## Worked example: the volume per atom and density of crystals of two elements

For 10 crystals of two elements, the volume per atom and density were computed with PET-MAD-S 1.6. The program used was UPET. The table summarises the results. The mean atomic mass given in the table is not a result of the calculations. It follows directly from the chemical formula.

```
crystal   structure  volume per atom (Å³)  density (g/cm³)  mean atomic mass (u)
Si11Sn           Cm                 21.23            2.788                 35.64
Li3Cd         Fm-3m                 17.84            3.100                 33.31
InI            Cmcm                 37.17            5.399                120.86
CoSi          P2_13                 10.49            6.888                 43.51
Ti3Pd2       I4/mmm                 16.03            7.383                 71.29
Al4Cu15      P4/mmm                 12.35            7.510                 55.85
IrSe2          C2/m                 19.62            9.881                116.72
TaPd         P4/nmm                 16.37           14.575                143.69
W2N       CdI2 type                 12.17           17.361                127.23
VIr3     Cu3Au type                 13.86           18.791                156.90
```

In most cases, a crystal whose mean atomic mass is higher also has a density that is higher. The tendency does not hold for every pair. Compare InI and Al4Cu15: InI has the higher mean atomic mass (120.86 u against 55.85 u), while its density is lower (5.399 g/cm³ against 7.510 g/cm³). Density is mean atomic mass over volume per atom, and both quantities matter. The atoms of InI are heavier than those of Al4Cu15, but they also occupy more space, 37.17 Å³ against 12.35 Å³. This larger volume per atom is what makes InI the less dense of the two.